# Exercise: comparing work function and density of states near the Fermi level across films with (11-20) faces

Using PBE as implemented in VASP, the work function and density of states near the Fermi level were calculated for 8 films with (11-20) faces. The results are shown below.

```
crystal	crystal structure	film	work function (eV)	DOS within 0.2 eV of the Fermi level (states/eV per atom)
MoB2(11-20)	R-3m	6.0 Å	4.8	0.46
Cu3AgPt(11-20)	R3m	5.5 Å	4.5	0.44
CaSi2(11-20)	CdI2 type	5.8 Å	4.0	0.51
Al3Cu(11-20)	R-3m	8.5 Å	4.0	0.33
ZrNbSiB(11-20)	R3m	5.1 Å	3.9	0.69
Hf3NbC4(11-20)	R-3m	4.9 Å	3.7	0.44
Hf2Ti2CN3(11-20)	R-3m	4.7 Å	3.5	0.54
BaSi2(11-20)	CdI2 type	12.2 Å	3.0	0.31
```

Looking down the work function column, the largest value belongs to MoB2(11-20) (4.8 eV) and the smallest to BaSi2(11-20) (3.0 eV). If we sort the crystals by density of states near the Fermi level, the work function goes up and down without a clear pattern.